**Crystals that contain zirconium: band gap and effective electron mass**

For 16 crystals that contain zirconium, we calculated the band gap and effective electron mass with PBE in SIESTA, and the results are listed in the table. Before these calculations, the structures had been relaxed with r2SCAN, which is not the method used for the values here. Unlike the other columns, the mean atomic mass needs no calculation, since the formula alone fixes it.

```
crystal               mean atomic mass (u)  band gap (eV)  electron mass (mₑ)
SrZrAl2O6 (P4/mmm)                    32.9            1.7               0.610
ZrTiO4 (P2_12_12)                     33.8            2.7               3.374
Zr2As3S12N (Pm)                       44.8            0.8               0.701
BaCaZr2O6 (P4/mmm)                    45.6            3.2               0.497
Sr2ZrSnO6 (I4/m)                      48.1            4.0               0.501
BaSrZr2O6 (Pmm2)                      50.3            3.2               0.499
Zr2SbAs3S12 (Pm)                      50.8            0.9               0.745
Ba2ZrTiO6 (P4/mmm)                    51.0            2.2               0.591
ZrHfGe2O6 (P4mm)                      51.1            1.4               0.590
ZrHf2TiO8 (R3m)                       52.0            2.0               2.384
Ba2Sr2Zr3HfO12 (P-1)                  54.7            3.4               0.567
LaZrNO2 (Pmma)                        55.2            1.4               0.509
Ba2ZrSnO6 (Fm-3m)                     58.1            3.9               0.451
ZrHfSn2O6 (P4mm)                      60.3            1.3               0.344
LuZrNO2 (Pmma)                        62.4            0.9               0.302
ZrSnPb2O6 (Fm-3m)                     72.0            2.5               0.281
```

The effective electron mass runs from 0.281 mₑ for ZrSnPb2O6 up to 3.374 mₑ for ZrTiO4. As a rule, the crystals with a larger effective electron mass have a lower mean atomic mass, though the rule is not strict. The tendency does not hold everywhere. Take ZrHf2TiO8 and BaCaZr2O6: ZrHf2TiO8 has the larger effective electron mass, 2.384 mₑ against 0.497 mₑ, but its mean atomic mass of 52.0 u is higher than the 45.6 u of BaCaZr2O6. Ba2ZrTiO6 and Sr2ZrSnO6 likewise do not follow the tendency. With 0.591 mₑ, Ba2ZrTiO6 has the larger effective electron mass (compared with 0.501 mₑ for Sr2ZrSnO6), but the mean atomic mass of Ba2ZrTiO6 is higher, 51.0 u as opposed to 48.1 u. The mean effective electron mass is 2.116 mₑ for the 3 crystals that contain titanium and 0.507 mₑ for all the others.

A known tendency of PBE is that its band gaps are usually smaller than measured ones.